## Calculated mean nearest-neighbour distance, formation energy and density in crystals that contain chlorine

Here 14 crystals that contain chlorine are listed with mean nearest-neighbour distance, formation energy and density. These values were calculated in MACE 0.3.16 with MACE-MPA-0.

| crystal | structure | mean nearest-neighbour distance (Å) | formation energy (eV/atom) | density (g/cm³) |
|---|---|---|---|---|
| Hg2BiCl | R3m | 2.8490 | −0.1724 | 7.28 |
| Tl2BrCl | P4/mmm | 3.4339 | −1.0197 | 6.86 |
| Ta2Ag2P3Cl3 | Amm2 | 2.5018 | −0.4240 | 6.62 |
| Mn2SbCl | P-6m2 | 2.7676 | −0.0686 | 5.12 |
| In2BrCl | P4/mmm | 3.4073 | −0.8125 | 4.61 |
| Sr2TlAsCl2 | P-6m2 | 3.1366 | −1.4738 | 4.47 |
| Cd2AsCl | P3m1 | 2.6514 | −0.4143 | 4.36 |
| Cs2InAuCl6 | Pmn2_1 | 2.7059 | −1.3578 | 3.92 |
| CsRbAgBiCl6 | F-43m | 2.9618 | −1.4515 | 3.78 |
| SrICl | half-Heusler | 3.2957 | −2.1418 | 3.77 |
| LiYNCl | R3m | 2.4041 | −1.5823 | 3.62 |
| CsNiCl3 | P6_3/mmc | 2.6689 | −1.3145 | 3.50 |
| Rb2InCuCl6 | Fm-3m | 2.7668 | −1.4415 | 3.46 |
| K3SbCl6 | Fm-3m | 2.9555 | −1.6001 | 2.09 |

- Crystals with a higher formation energy mostly have a higher density as well. The rule has exceptions.
- Compare CsNiCl3 with Sr2TlAsCl2. The formation energy of CsNiCl3 is higher: −1.3145 eV/atom against −1.4738 eV/atom. The density of CsNiCl3 is lower: 3.50 g/cm³ against 4.47 g/cm³.
- Another departure from the tendency involves Cd2AsCl and Tl2BrCl. Of the two, Cd2AsCl has the higher formation energy (−0.4143 eV/atom versus −1.0197 eV/atom). Its density is lower, however, with 4.36 g/cm³ versus 6.86 g/cm³ for Tl2BrCl.
- At 7.28 g/cm³, Hg2BiCl has the highest density in the table. At the other end stands K3SbCl6, with 2.09 g/cm³.